Listed here are 8 crystals of space group P6_3mc with their lattice parameter a and density, calculated at the PBE+D3 level using CP2K 2026.2. The mean atomic mass is fixed by the formula of each crystal and is therefore not a calculated result.

| crystal | mean atomic mass (u) | a (Å) | density (g/cm³) |
|---|---|---|---|
| SiC | 20 | 3.08 | 3.21 |
| ZnO | 41 | 3.27 | 5.49 |
| ZnS | 49 | 3.81 | 4.12 |
| SnO2 | 50 | 3.27 | 6.35 |
| SnS2 | 61 | 3.71 | 4.36 |
| ZnSe | 72 | 4.01 | 5.24 |
| ZnTe | 96 | 4.33 | 5.57 |
| HgTe | 164 | 4.65 | 7.62 |

A higher mean atomic mass usually goes together with a larger lattice parameter a in this table. SnO2 does not fit this tendency: its mean atomic mass is higher than that of ZnS (50 u against 49 u), yet its lattice parameter a is smaller (3.27 Å against 3.81 Å). The lattice parameter a is largest for HgTe and smallest for SiC, with values of 4.65 Å and 3.08 Å.